Calculated phonon-limited resistivity at 300 K, minimum optical phonon frequency, density and electron mean free path at 300 K for crystals that contain platinum

Here are 9 crystals that contain platinum with their phonon-limited resistivity at 300 K, minimum optical phonon frequency, density and electron mean free path at 300 K. The values were calculated with r2SCAN, using the unnamed code.

| crystal | structure | resistivity from phonons at 300 K (μΩ cm) | min. optical phonon at Γ (cm⁻¹) | density (g/cm³) | electron mean free path at 300 K (nm) |
|---|---|---|---|---|---|
| InPt3 | Cu3Au type | 21.4 | 99 | 17.98 | 5.66 |
| NiPtSi2 | Pmc2_1 | 16.4 | 75 | 9.56 | 10.56 |
| Al3NiPtRh | P4mm | 12.8 | 83 | 9.22 | 16.32 |
| PtRu | P4/nmm | 9.3 | 90 | 17.08 | 7.54 |
| AgPt3 | Cu3Au type | 8.7 | 120 | 18.41 | 11.32 |
| PtSn | NiAs type | 7.6 | 75 | 12.83 | 14.39 |
| Al3Pt2 | P-3m1 | 6.0 | 112 | 9.82 | 30.50 |
| ZnPt | WC type | 5.8 | 122 | 14.87 | 15.13 |
| LiPt | WC type | 4.2 | 206 | 12.31 | 25.85 |

There is a tendency for a higher minimum optical phonon frequency to go with a lower phonon-limited resistivity at 300 K. It is a tendency, not a strict rule. The tendency does not hold for InPt3 and PtSn. Although InPt3 has a higher minimum optical phonon frequency (99 cm⁻¹ against 75 cm⁻¹), its phonon-limited resistivity at 300 K (21.4 μΩ cm) is higher than that of PtSn (7.6 μΩ cm).